### Results for crystals that contain silver: mean nearest-neighbour distance, formation energy, maximum zone-centre phonon frequency without LO shift and minimum optical phonon frequency

This table gives calculated values of the mean nearest-neighbour distance, formation energy, maximum zone-centre phonon frequency without LO shift and minimum optical phonon frequency for 7 crystals that contain silver. The calculations used r2SCAN and were carried out in VASP 6.6.1.

```
crystal   structure  mean nearest-neighbour distance (Å)  formation energy (eV/atom)  max. phonon at Γ, no LO shift (cm⁻¹)  min. optical phonon at Γ (cm⁻¹)
Ag3NO4        P-43n                                 1.76                       -0.07                                 850.0                           -53.33
AlAgSeS         R3m                                 2.32                       -0.67                                 547.8                            44.00
Ca2AgSb     Heusler                                 3.26                       -0.76                                 174.1                            62.64
CaAgAs     P6_3/mmc                                 2.79                       -0.86                                 235.7                           -27.06
AlCuAg         P3m1                                 2.61                       -0.01                                 290.4                            80.90
InAgO2         R-3m                                 2.11                       -1.27                                 610.3                            81.64
Ti3Ag    Cu3Au type                                 2.89                        0.12                                 242.5                           157.68
```

Of all the entries, Ti3Ag shows the highest formation energy (0.12 eV/atom), while InAgO2 shows the lowest formation energy (-1.27 eV/atom). No evident connection between the formation energy and the minimum optical phonon frequency can be discerned in these data. Negative entries in the phonon table represent imaginary frequencies. Such frequencies show that the structure, as given, is not stable.